For 9 crystals of space group R3m, the Debye temperature and elastic constant C12 were computed at the SevenNet-l3i5 level with SevenNet 0.13.0. The results are collected in the table. Unlike the other values, the mean atomic mass follows from the chemical formula.

```
crystal     elastic Debye temperature (K)  C12 (GPa)  mean atomic mass (u)
Ti3Co8Mo                            452.0      163.4                 59.25
Hf2TiNb2C5                          620.0      143.5                 65.07
Co2NiRu2                            395.3      139.8                 75.74
In7As3P4                            258.9       35.2                 82.31
CdSnSeS                             204.5       45.6                 85.54
GaCdSbSe                            185.7       27.0                 95.72
Cu2PtRh                             303.8      170.6                106.27
AlIn4Sb5                            162.4       30.3                109.51
CaZrAu2Sn2                          174.1       63.6                127.11
```

Of all entries, the elastic constant C12 is highest for Cu2PtRh (170.6 GPa) and lowest for GaCdSbSe (27.0 GPa). Where the Debye temperature is higher, the elastic constant C12 is, as a rule, higher too. Against this trend, the elastic constant C12 of Hf2TiNb2C5 (143.5 GPa) is lower than that of Cu2PtRh (170.6 GPa), even though the Debye temperature of Hf2TiNb2C5 (620.0 K) is higher than that of Cu2PtRh (303.8 K).